Volume per atom and density of states near the Fermi level of crystals that contain antimony

Using VASP 6.6.1 with PBEsol, the volume per atom and density of states near the Fermi level were calculated for 7 crystals that contain antimony. The table shows the results. Only the formula is needed for the mean atomic mass, so it does not depend on the calculations.

```
crystal    structure  mean atomic mass (u)  volume per atom (Å³)  DOS within 0.2 eV of the Fermi level (states/eV per atom)
HoScSb2         R-3m                113.35                26.560                                                       4.55
YSb        rock salt                105.33                28.639                                                       0.15
GdAuSb2       P4/nmm                149.44                23.500                                                       0.37
BaZnGeSb2      P-6m2                103.77                32.595                                                       0.18
Ga2InSbP2       P3m1                 73.00                24.484                                                       0.16
Ni4Bi3Sb       P-6m2                122.93                18.370                                                       0.63
Hf3W3Sb2         R32                166.31                18.207                                                       0.44
```

BaZnGeSb2 has the largest volume per atom in the table, 32.595 Å³, and Hf3W3Sb2 the smallest, 18.207 Å³. In most cases, a crystal with a higher mean atomic mass has a smaller volume per atom. The tendency does not hold for YSb and Ga2InSbP2: YSb has the higher mean atomic mass, 105.33 u against 73.00 u, but a larger volume per atom, 28.639 Å³ against 24.484 Å³.